Listed here are the defect formation energy, maximum shift of a host atom, gap between filled and empty levels and outward shift of the neighbours of 8 point defects in crystals that contain germanium, each value calculated with PBE+D3(BJ) in CP2K.

```
crystal     crystal structure                                                       defect  defect formation energy (eV)  max. shift of a host atom (Å)  gap between filled and empty levels (eV)  mean outward shift of neighbours (Å)
GeSn2Se6                 C2/m  Ge-on-Se antisite (next to 1 Ge and 2 Sn), cell of 27 atoms                          0.24                            0.8                                      0.00                                  0.24
SiGe5N8                 F-43m                   Ge vacancy (4-fold site), cell of 27 atoms                          8.53                            0.2                                      0.00                                  0.19
GeSb2Te2S2                  –      Te-on-S antisite (3-fold site), sheet, cell of 28 atoms                          0.41                            0.4                                      0.28                                  0.12
GeSnO4                   Cmmm                          Sn-on-Ge antisite, cell of 24 atoms                          0.30                            0.1                                      0.82                                  0.11
Si2GeSnO8                Cmmm                          Ge-on-Si antisite, cell of 24 atoms                          3.14                            0.1                                      2.21                                  0.08
SiGeO4                 I4_1md                          Si-on-Ge antisite, cell of 48 atoms                         −3.12                            0.1                                      2.70                                 −0.08
Ge2SiN4                 I-42d                                  N vacancy, cell of 27 atoms                          3.26                            0.2                                      0.00                                 −0.08
SiGe3O8                    C2                    O vacancy (site 3 of 4), cell of 23 atoms                          2.82                            0.4                                      3.66                                 −0.27
```

Crystals with a larger gap between filled and empty levels mostly have a smaller outward shift of the neighbours. One deviation concerns the Sn-on-Ge antisite in GeSnO4 and the N vacancy in Ge2SiN4: with 0.82 eV against 0.00 eV, the Sn-on-Ge antisite in GeSnO4 has the larger gap between filled and empty levels, yet its outward shift of the neighbours, 0.11 Å, is larger than the −0.08 Å of the N vacancy in Ge2SiN4.